### Young's modulus and elastic constant C12 of crystals of space group P3m1

Calculations with PET-MAD-S 1.6 in UPET gave the Young's modulus and elastic constant C12 of 8 crystals of space group P3m1. The table below shows the results.

| crystal | Young's modulus (GPa) | C12 (GPa) |
|---|---|---|
| ScAlGaN3 | 368 | 141.58 |
| HfSi2Ge2C | 100 | 69.08 |
| GePb2C | 61 | 39.68 |
| AlBP2 | 171 | 38.48 |
| ZnCdHgSe3 | 48 | 37.26 |
| Ge7Pb | 76 | 35.10 |
| SiGe3Pb2 | 62 | 34.49 |
| K2Mg2SbP | 31 | 21.82 |

The table shows a tendency. The higher the elastic constant C12, the higher the Young's modulus, in most cases. GePb2C goes against this tendency when set beside Ge7Pb. Its elastic constant C12 is higher (39.68 GPa against 35.10 GPa). Its Young's modulus is lower (61 GPa against 76 GPa). ScAlGaN3 has the highest elastic constant C12 in the table (141.58 GPa). The lowest belongs to K2Mg2SbP (21.82 GPa).